The values in the following table are the minimum direct gap, effective electron mass and effective hole mass of 9 crystals of three elements. I obtained them from WC calculations carried out in SIESTA 5.4.2. Before these calculations I relaxed the crystal structures with a different method, PBE. The column of mean atomic mass needs no calculation, since the formula fixes it.

```
crystal                minimum direct gap (eV)  mean atomic mass (u)  electron mass (mₑ)  hole mass (mₑ)
Mg6ZnO7 (R-3m)                           3.347                 23.09               0.395           1.721
Al2Ga3P5 (I-4m2)                         1.443                 41.80               0.309           0.248
GaBP2 (P3m1)                             1.015                 35.62               0.311           0.324
AlIn5P6 (P-4m2)                          0.764                 65.58               0.066           0.146
BaTiO3 (C222_1)                          2.116                 46.64               0.804           1.761
AlGa2N3 (P3m1)                           2.192                 34.74               0.187           0.445
TaBiO4 (I4_1/a)                          3.493                 75.65               1.148           1.418
CaMn2O4 (Fddd)                           1.465                 30.56               1.322           1.877
CaMgGe (half-Heusler)                    1.220                 45.67               0.360           1.007
```

The effective hole mass ranges from 0.146 mₑ for AlIn5P6 to 1.877 mₑ for CaMn2O4. I see a general tendency for the effective electron mass to be larger in crystals whose effective hole mass is larger.

The tendency does not hold for Mg6ZnO7 and TaBiO4: with 1.721 mₑ the effective hole mass of Mg6ZnO7 is larger than the 1.418 mₑ of TaBiO4, while the effective electron mass of Mg6ZnO7, 0.395 mₑ, is smaller than that of TaBiO4, 1.148 mₑ. A mean effective hole mass of 1.694 mₑ for the 4 crystals that contain oxygen stands against a mean of 0.434 mₑ for all others.